**Outward shift of the neighbours, maximum gap near the Fermi level and maximum shift of a host atom of lithium vacancies**

The table below lists the outward shift of the neighbours, maximum gap near the Fermi level and maximum shift of a host atom of 11 lithium vacancies, all calculated with PBE in VASP.

```
crystal	crystal structure	defect	mean outward shift of neighbours (Å)	max. gap near the Fermi level (eV)	max. shift of a host atom (Å)
LiAgCl2	P3m1	Li vacancy, cell of 35 atoms	0.2	2.514	0.23
Li3PO4	Pmn2_1	Li vacancy (site 1 of 2), cell of 31 atoms	0.2	5.914	0.20
Na2LiF3	P-3m1	Li vacancy, cell of 23 atoms	0.2	6.654	0.16
Li2O	antifluorite	Li vacancy, cell of 47 atoms	0.1	5.163	0.20
Li5SbO5	C2/m	Li vacancy (site 2 of 3), cell of 32 atoms	0.1	2.875	0.18
Li6BrClO2	P4/mmm	Li vacancy (10-fold site), cell of 29 atoms	0.1	4.593	0.13
LiF	I4/mmm	Li vacancy, +0.5% biaxial strain in the (001) plane, cell of 31 atoms	0.1	8.864	0.10
LiC	Immm	Li vacancy, cell of 31 atoms	0.1	3.317	0.24
Li6MoGeO8	P2	Li vacancy (site 5 of 6), cell of 31 atoms	0.0	2.522	0.33
Li5TiP3	C2/c	Li vacancy (site 2 of 3), cell of 35 atoms	0.0	0.706	0.28
Li2ZrN2	P-3m1	Li vacancy, cell of 44 atoms	-0.1	1.837	0.27
```

Looking at maximum gap near the Fermi level alone, the Li vacancy in LiF leads with 8.864 eV, and the Li vacancy in Li5TiP3 trails with 0.706 eV. By and large, the larger the maximum gap near the Fermi level, the smaller the maximum shift of a host atom. The Li vacancy in Li3PO4 and the Li vacancy in Li6BrClO2 go against this tendency. The Li vacancy in Li3PO4 has the larger maximum gap near the Fermi level (5.914 eV against 4.593 eV), yet its maximum shift of a host atom is larger than that of the Li vacancy in Li6BrClO2: 0.20 Å compared with 0.13 Å. The Li vacancy in Li6MoGeO8 and the Li vacancy in Li2ZrN2 break the pattern too: the Li vacancy in Li6MoGeO8 has the larger maximum gap near the Fermi level of the two (2.522 eV against 1.837 eV), yet its maximum shift of a host atom of 0.33 Å is larger than the 0.27 Å of the Li vacancy in Li2ZrN2. With a maximum gap near the Fermi level of 2.514 eV against 2.522 eV, the Li vacancy in LiAgCl2 and the Li vacancy in Li6MoGeO8 are close in that respect. Their maximum shifts of a host atom are not, at 0.23 Å and 0.33 Å.